## Formation energy, minimum direct gap and effective electron mass computed for crystals of four elements

The table lists formation energy, minimum direct gap and effective electron mass for 10 crystals of four elements, calculated with PBEsol in the unnamed code. The mean atomic mass requires no calculation, only the formula.

| crystal | formation energy (eV/atom) | minimum direct gap (eV) | electron mass (mₑ) | mean atomic mass (u) |
|---|---|---|---|---|
| Ca2PH3O6 (P-62m) | -2.01 | 1.4 | 0.494 | 17.5 |
| ScAl2GaO6 (I-42m) | -2.63 | 2.2 | 0.676 | 26.5 |
| Sc2AlGaO6 (P-6m2) | -3.06 | 3.4 | 0.543 | 28.3 |
| AlIn2B3N6 (P31m) | -0.28 | 2.0 | 0.307 | 31.1 |
| SiSn2CO8 (P3m1) | -1.45 | 1.3 | 0.426 | 33.8 |
| LuScAl2O6 (I-42m) | -3.23 | 3.0 | 1.182 | 37.0 |
| MgHf2ZnO6 (R3) | -2.90 | 4.5 | 0.412 | 54.3 |
| SrBiSbO6 (P312) | -1.69 | 2.0 | 0.430 | 57.2 |
| LuTa4AgO12 (P-1) | -2.75 | 2.5 | 1.492 | 66.6 |
| YBiSeO2 (Cmcm) | -2.07 | 2.0 | 0.547 | 81.8 |

Where the formation energy is higher, the minimum direct gap is mostly smaller. The trend does not hold for AlIn2B3N6 and Ca2PH3O6. AlIn2B3N6 has the higher formation energy, -0.28 eV/atom against -2.01 eV/atom, but its minimum direct gap is larger, 2.0 eV against 1.4 eV. MgHf2ZnO6 and LuScAl2O6 also depart from the tendency: the formation energy of MgHf2ZnO6 is higher (-2.90 eV/atom against -3.23 eV/atom), but its minimum direct gap is larger (4.5 eV against 3.0 eV). Averaged over the 3 crystals that contain scandium, the formation energy is -2.97 eV/atom. Over the others it is -1.88 eV/atom.